**Computed density and band gap of crystals that contain gallium**

We compute the density and band gap of 12 crystals that contain gallium with PBEsol, using Quantum ESPRESSO 7.5, and collect the results in the table.

| crystal | structure | density (g/cm³) | band gap (eV) |
|---|---|---|---|
| Al2GaPN2 | Cm | 3.78 | 0.00 |
| Sc2GaN3 | Cmc2_1 | 4.49 | 0.94 |
| Ga2InAs2P | I-4m2 | 5.12 | 0.35 |
| Ga2In4Sb3P3 | P3m1 | 5.24 | 0.00 |
| AlGa3BiAs3 | Pm | 5.59 | 0.00 |
| AlGa3Sb3N | Pmm2 | 5.60 | 0.00 |
| ScGaN2 | P4/mmm | 5.68 | 0.00 |
| YScGaN3 | Imm2 | 5.77 | 0.87 |
| AlGa4InN6 | P3 | 5.91 | 1.77 |
| GaGeN2 | P6_3/mmc | 5.99 | 0.00 |
| MgGa3InCdO8 | R3m | 6.05 | 1.91 |
| Ga3Ru2 | P6_3/mmc | 8.93 | 0.00 |

At 8.93 g/cm³, the density of Ga3Ru2 exceeds that of every other crystal here, and at 3.78 g/cm³, the density of Al2GaPN2 falls below all the rest. In this table, the band gap and the density show no clear relation. For the 3 crystals that contain phosphorus, the mean density is 4.71 g/cm³, while the remaining crystals average 6.00 g/cm³.